## Volume per atom and maximum zone-centre phonon frequency without LO shift of crystals of four elements: calculated values

This exercise uses calculated data for 10 crystals of four elements. The table gives volume per atom and maximum zone-centre phonon frequency without LO shift, obtained with PET-OMat-S in UPET.

```
crystal,volume per atom (Å³),"max. phonon at Γ, no LO shift (cm⁻¹)"
PtIrWMo (Pmmm),15.2,180
MnFe4Pd3Pt2 (Pm),14.1,236
Zn2Hg3Pb3Se8 (Cmm2),32.2,177
MnFeBi2O6 (R3),12.9,545
Ta4V6SiSn (P-3m1),15.5,407
TiCoNi2Si8 (Cmmm),14.2,399
CaZn3SeS3 (P3m1),23.6,349
Sm2VZnO6 (P4/mmm),11.9,719
Co3PdSi3Ge (Pm),13.0,414
KGdMo2O6 (P4/mmm),13.1,695
```

For Zn2Hg3Pb3Se8 the volume per atom is 32.2 Å³, the largest value in the table. For Sm2VZnO6 it is 11.9 Å³, the smallest value. A tendency appears when we sort by the maximum zone-centre phonon frequency without LO shift. As the maximum zone-centre phonon frequency without LO shift becomes higher, the volume per atom mostly becomes smaller. An example against the trend is Ta4V6SiSn compared with MnFe4Pd3Pt2. With 407 cm⁻¹ against 236 cm⁻¹, Ta4V6SiSn has the higher maximum zone-centre phonon frequency without LO shift. Its volume per atom, however, is larger: 15.5 Å³ against 14.1 Å³. For PtIrWMo and Zn2Hg3Pb3Se8, the maximum zone-centre phonon frequency without LO shift is almost the same, at 180 cm⁻¹ and 177 cm⁻¹. The volume per atom is clearly different. It is 15.2 Å³ for PtIrWMo and 32.2 Å³ for Zn2Hg3Pb3Se8. Some crystals here contain zinc, namely 3 of them. Their volume per atom averages 22.6 Å³. The rest average 14.0 Å³.